Below are calculated values for 10 crystals of space group Cm that contain carbon. The table gives the bulk modulus, mean nearest-neighbour distance, formation energy and shear modulus, computed with MACE-MPA-0 in MACE.

| crystal | bulk modulus (GPa) | mean nearest-neighbour distance (Å) | formation energy (eV/atom) | shear modulus (GPa) |
|---|---|---|---|---|
| Ta7WSi2C6 | 267.5 | 2.13 | -0.36 | 101 |
| Hf3Ta5C5 | 225.9 | 2.20 | -0.69 | 99 |
| Si11GeSn2C2 | 65.4 | 2.18 | 0.28 | 30 |
| TiCrCN | 229.3 | 2.02 | -0.78 | 131 |
| GeSnPb5C5 | 75.9 | 2.30 | 1.18 | 34 |
| Nb4CN3 | 354.0 | 2.24 | -0.82 | 137 |
| ZrCrCN | 206.3 | 2.12 | -0.68 | 105 |
| Si6Ge2SnC3 | 110.5 | 2.05 | 0.33 | 41 |
| HfCrCN | 235.1 | 2.11 | -0.76 | 121 |
| MoSi3C4 | 185.5 | 1.90 | 0.01 | 102 |

The formation energy is highest for GeSnPb5C5 (1.18 eV/atom) and lowest for Nb4CN3 (-0.82 eV/atom). As a tendency, the shear modulus is lower in crystals whose formation energy is higher. Compare MoSi3C4 with Hf3Ta5C5. The formation energy is 0.01 eV/atom for MoSi3C4 and -0.69 eV/atom for Hf3Ta5C5. The shear modulus is 102 GPa for MoSi3C4 and 99 GPa for Hf3Ta5C5, so it is higher for the crystal with the higher formation energy. Only one element differs along TiCrCN -0.78 eV/atom, ZrCrCN -0.68 eV/atom, HfCrCN -0.76 eV/atom, each time one row further down the group. The formation energy goes up at some steps and down at others.